Crystals of space group Cm that contain sulfur, with band gaps

Given below are band gaps of 14 crystals of space group Cm that contain sulfur, as calculated with PBE using VASP. A separate PBEsol relaxation preceded these calculations. Mean atomic masses are taken from the formulas, not from the calculations.

```
crystal        band gap (eV)  mean atomic mass (u)
Zn5Se2S3                1.75                 58.10
Ge3SnS4                 0.26                 58.10
Ge4TeSe2S5              0.00                 61.36
Zn3Cd3SeS5              1.37                 64.39
Mn2TeS                  0.24                 67.38
Zr4TeSe2S5              0.00                 67.56
ZnCd4SeS4               1.07                 72.22
Co3Ni3Sn4TeS3           0.00                 75.11
Ag2P2Te3S3              0.20                 75.67
Cr5Te5S3                0.00                 76.47
Zn3Cd3TeSe3S2           0.90                 80.17
Ge5Te4S                 0.46                 90.56
Ge3Sn3Te3SeS2           0.20                 91.66
Ge3Sn3Te3Se2S           0.21                 95.57
```

A mean band gap of 1.27 eV is found for the 4 crystals that contain zinc, against 0.16 eV for the rest. In this table, the band gap does not follow the mean atomic mass in any clear way.